### Outward shift of the neighbours, maximum gap near the Fermi level and maximum shift of a host atom across a set of copper vacancies

We start from 9 copper vacancies. For each of them the table gives the outward shift of the neighbours, maximum gap near the Fermi level and maximum shift of a host atom, calculated at the PBEsol level with Quantum ESPRESSO 7.5.

```
crystal     crystal structure                                      defect  mean outward shift of neighbours (Å)  max. gap near the Fermi level (eV)  max. shift of a host atom (Å)
Ba2CuClO2                R-3m                Cu vacancy, cell of 23 atoms                                 0.298                                2.55                           0.30
KCuO                   I4/mmm                Cu vacancy, cell of 35 atoms                                 0.277                                1.42                           0.28
GaCuO2               P6_3/mmc                Cu vacancy, cell of 31 atoms                                 0.042                                1.34                           0.05
ScIn2Cu3O6               C2/m  Cu vacancy (site 1 of 2), cell of 35 atoms                                 0.033                                1.08                           0.13
CuScO2                   R-3m                Cu vacancy, cell of 27 atoms                                 0.029                                2.67                           0.15
NbCu3Se2S2               Cmm2  Cu vacancy (site 2 of 2), cell of 31 atoms                                 0.016                                1.39                           0.09
CuI               zinc blende                Cu vacancy, cell of 31 atoms                                -0.066                                1.37                           0.07
Cu2O                    Pn-3m                Cu vacancy, cell of 23 atoms                                -0.189                                0.64                           0.19
CuAuO                    Cmme                Cu vacancy, cell of 23 atoms                                -0.190                                0.23                           0.19
```

The maximum shift of a host atom does not follow the outward shift of the neighbours in any recognisable way in this set. The maximum shift of a host atom ranges from 0.05 Å for the Cu vacancy in GaCuO2 to 0.30 Å for the Cu vacancy in Ba2CuClO2.